Computed density, Poisson's ratio, elastic constant C11 and longitudinal speed of sound for crystals that contain arsenic

Take 13 crystals that contain arsenic. Their density, Poisson's ratio, elastic constant C11 and longitudinal speed of sound, as listed below, were obtained from PBEsol calculations in the unnamed plane-wave code.

```
crystal        structure  density (g/cm³)  Poisson's ratio  C11 (GPa)  longitudinal speed of sound (km/s)
AlB4As2P3            R3m             3.73            0.215     249.87                                8.15
Ga5AsP4              I-4             4.42            0.241     139.83                                5.82
Ba2Mn2As2O      P6_3/mmc             5.67            0.257      99.14                                4.14
KLi2AsO4           I-42m             3.22            0.260     112.82                                5.58
MgSn2As2            R-3m             5.79            0.273      99.97                                4.00
GaInSbAs             R3m             5.58            0.274      97.11                                4.05
Mo2AsN             P-6m2             9.25            0.278     405.07                                6.97
CuSiAsS              R3m             4.41            0.290     152.78                                5.70
InAs         zinc blende             5.59            0.299      77.94                                4.01
ThAs2             P4/nmm             9.07            0.303     173.70                                4.21
Fe3As              Pm-3n             8.64            0.304     363.83                                5.83
Ga2In4As3N3         P3m1             6.11            0.353     116.01                                4.39
ZrPd7As2          I4/mmm            10.15            0.377     223.41                                4.78
```

Now compare the Poisson's ratio with the density. Crystals whose Poisson's ratio is higher mostly have a higher density too. This is a tendency, not a strict rule. Not every pair follows this. For CuSiAsS, the Poisson's ratio is 0.290, above the 0.257 of Ba2Mn2As2O. But the density of CuSiAsS is 4.41 g/cm³, which is lower than the 5.67 g/cm³ of Ba2Mn2As2O.